Young's modulus, minimum optical phonon frequency and Debye temperature in a set of crystals of space group Pnma

The table below lists the Young's modulus, minimum optical phonon frequency and Debye temperature of 15 crystals of space group Pnma, calculated with PET-OMat-S in UPET 0.3.1.

| crystal | Young's modulus (GPa) | min. optical phonon at Γ (cm⁻¹) | elastic Debye temperature (K) |
|---|---|---|---|
| MnCoB | 370.55 | 181.51 | 709 |
| CoReP | 363.95 | 123.17 | 484 |
| NiReP | 273.87 | 92.71 | 416 |
| NiSi | 166.48 | 156.54 | 471 |
| PtSi | 164.70 | -36.48 | 303 |
| SrMgO2 | 158.07 | 80.02 | 528 |
| LiNiP | 139.26 | 124.22 | 510 |
| NiGe | 135.16 | 99.56 | 352 |
| LiFeAsO4 | 98.29 | 44.47 | 446 |
| ThNi | 61.76 | 31.48 | 171 |
| CaCuBi | 58.75 | 27.67 | 205 |
| ZnAsS | 50.04 | 30.67 | 251 |
| NaAgSe | 43.58 | 33.84 | 210 |
| ZnSbS | 30.23 | -45.65 | 176 |
| ZnBiS | 23.98 | -54.44 | 134 |

Ordering the crystals by Young's modulus shows that the Debye temperature mostly follows. Those with a higher Young's modulus usually have a higher Debye temperature. Against this tendency, NiReP has a higher Young's modulus than LiNiP (273.87 GPa and 139.26 GPa) but a lower Debye temperature (416 K and 510 K).

PtSi and LiFeAsO4 also depart from the tendency. The Young's modulus of PtSi is higher (164.70 GPa compared with 98.29 GPa), but its Debye temperature is lower, at 303 K against 446 K for LiFeAsO4. The highest Young's modulus in the table belongs to MnCoB (370.55 GPa), whereas the lowest Young's modulus is found for ZnBiS (23.98 GPa). The 3 crystals that contain phosphorus have a mean Young's modulus of 259.03 GPa, compared with 113.47 GPa for the remaining ones.

By convention, imaginary phonon frequencies appear in the table with a negative sign. A structure exhibiting one or more of them is not stable in its present form.